### Volume per atom and density of crystals that contain titanium

We calculated the volume per atom and density of 11 crystals that contain titanium with PBEsol, using VASP, and collected the results in the table below. Mean atomic masses were taken from the formulas rather than calculated.

```
crystal             volume per atom (Å³)  density (g/cm³)  mean atomic mass (u)
Ti3FeS6 (R-3)                      15.49             4.20                    39
LaTi2S4I (P4/mmm)                  25.55             3.98                    61
Ti5Al10Rh (P4mm)                   15.33             4.14                    38
Hf3Ti2N5 (I4/mmm)                  10.65            10.94                    70
Zr2HfTiN4 (I4/mmm)                 11.16             8.65                    58
SrHfTi2O6 (R32)                    11.44             6.65                    46
TiCu4Ag (F-43m)                    12.98             8.74                    68
Zr3TiO8 (Pm-3m)                    10.44             5.96                    37
TiAl2CoNi2 (Amm2)                  12.07             6.38                    46
ZrTi2CoSi4 (Pmm2)                  14.55             5.11                    45
NaTiAgWO6 (R3)                     11.34             6.71                    46
```

Of all entries, LaTi2S4I has the largest volume per atom (25.55 Å³) and Zr3TiO8 the smallest volume per atom (10.44 Å³). As a rule, a higher density comes with a smaller volume per atom here, with some exceptions. Compare TiCu4Ag and Zr3TiO8. The density is 8.74 g/cm³ for TiCu4Ag and 5.96 g/cm³ for Zr3TiO8, so TiCu4Ag has the higher density. Still, its volume per atom of 12.98 Å³ is larger than the 10.44 Å³ of Zr3TiO8. Heavier atoms make TiCu4Ag the denser crystal, even though its volume per atom is larger than that of Zr3TiO8. On average they weigh 68 u, compared with 37 u for Zr3TiO8.